The mean nearest-neighbour distance and density given here for 11 crystals of space group P2_1/m were calculated, with r2SCAN+D3(BJ) as the method and GPAW 26.7.0 as the code.

```
crystal  mean nearest-neighbour distance (Å)  density (g/cm³)
NbBiTe4                                 2.86            7.525
WMoTe4                                  2.73            8.503
ReMoSe4                                 2.50            8.014
MoSe2                                   2.53            6.744
SnH9C3I                                 1.29            2.636
Mo2SeS3                                 2.42            5.482
ReMoS4                                  2.38            6.290
TiSe3                                   2.45            5.502
HfS3                                    2.33            5.600
MoTe2                                   2.73            7.635
TiS3                                    2.25            3.259
```

In most cases, the crystal with the higher density also has the larger mean nearest-neighbour distance. Against the tendency, the mean nearest-neighbour distance of ReMoSe4 is smaller than that of NbBiTe4 (2.50 Å against 2.86 Å), even though ReMoSe4 has the higher density (8.014 g/cm³ against 7.525 g/cm³). Of all entries, WMoTe4 has the highest density (8.503 g/cm³), while SnH9C3I has the lowest (2.636 g/cm³). The mean density is 7.888 g/cm³ among the 3 crystals that contain tellurium and 5.441 g/cm³ among all others.